# Effective hole mass, band gap and maximum zone-centre phonon frequency without LO shift across crystals of space group R3m

The effective hole mass, band gap and maximum zone-centre phonon frequency without LO shift below were calculated for 12 crystals of space group R3m with PBEsol, using VASP 6.6.1. Mean atomic mass is fixed by the formula and is not a result of the calculations.

| crystal | hole mass (mₑ) | band gap (eV) | max. phonon at Γ, no LO shift (cm⁻¹) | mean atomic mass (u) |
|---|---|---|---|---|
| KPCO | 1.522 | 3.3 | 1794.02 | 24.52 |
| AgCNO | 1.197 | 1.7 | 2185.81 | 37.47 |
| LiInS2 | 0.786 | 1.7 | 418.36 | 46.47 |
| NaAgIBr | 0.781 | 1.8 | 145.81 | 84.42 |
| Sc2AlGaN4 | 0.635 | 0.6 | 703.87 | 30.33 |
| AlPN2 | 0.435 | 0.3 | 766.59 | 21.49 |
| CuSbSeO | 0.435 | 0.3 | 281.48 | 70.07 |
| Cu2IBr | 0.371 | 0.6 | 169.15 | 83.47 |
| ZnAlPS | 0.356 | 2.0 | 452.78 | 38.85 |
| Zn4TeSe3 | 0.221 | 0.5 | 236.39 | 78.25 |
| Zn5Te2Se2S | 0.213 | 0.3 | 307.16 | 77.21 |
| ZnCd3Te3Se | 0.140 | 0.4 | 191.22 | 108.05 |

AgCNO has the highest maximum zone-centre phonon frequency without LO shift in the table, 2185.81 cm⁻¹, and NaAgIBr the lowest maximum zone-centre phonon frequency without LO shift, 145.81 cm⁻¹. A higher mean atomic mass tends to go with a lower maximum zone-centre phonon frequency without LO shift. Not all crystals follow this. AgCNO has a higher mean atomic mass than AlPN2 (37.47 u against 21.49 u) but a higher maximum zone-centre phonon frequency without LO shift (2185.81 cm⁻¹ against 766.59 cm⁻¹). Mean maximum zone-centre phonon frequency without LO shift: 1420.44 cm⁻¹ for the 3 crystals that contain oxygen, 376.81 cm⁻¹ for the others.

Some of these crystals exist only on paper, and calculations like these cannot tell whether all of them can be made.